Surface energy, work function, density of states near the Fermi level and mean nearest-neighbour distance across films that contain titanium

Quantum ESPRESSO 7.5 calculations at the LDA level gave the surface energy, work function, density of states near the Fermi level and mean nearest-neighbour distance of the 9 films that contain titanium listed here.

```
crystal         crystal structure    film  surface energy (J/m²)  work function (eV)  DOS within 0.2 eV of the Fermi level (states/eV per atom)  mean nearest-neighbour distance (Å)
Ti3NbN4(11-20)               R-3m   4.5 Å                   3.21               3.774                                                       0.64                                 2.04
TiB(001)                     Pnma   4.5 Å                   3.47               4.083                                                       1.01                                 1.94
TiClF(11-20)             P6_3/mmc   4.0 Å                   0.38               4.418                                                       1.34                                 2.08
TiMoN2(10-10)               P-3m1  12.2 Å                   2.47               4.500                                                       0.43                                 2.07
Hf2Ti7(010)                  Amm2   6.8 Å                   2.41               4.535                                                       1.96                                 2.67
ZrTiSi4(010)                 Pmmn   7.2 Å                   1.87               4.611                                                       0.36                                 2.47
TiVSi4(010)                  Amm2   6.9 Å                   2.14               4.730                                                       0.52                                 2.42
TiNiCu(110)                  I4mm   8.7 Å                   2.12               4.806                                                       0.58                                 2.40
TiMo(010)                    Cmme   6.8 Å                   2.56               4.931                                                       1.43                                 2.57
```

Hf2Ti7(010) has the largest mean nearest-neighbour distance in the table (2.67 Å), and TiB(001) has the smallest (1.94 Å). Where the mean nearest-neighbour distance is larger, the work function is mostly larger as well. Hf2Ti7(010) runs against this: its mean nearest-neighbour distance is larger than that of TiNiCu(110) (2.67 Å against 2.40 Å), but its work function is smaller (4.535 eV against 4.806 eV).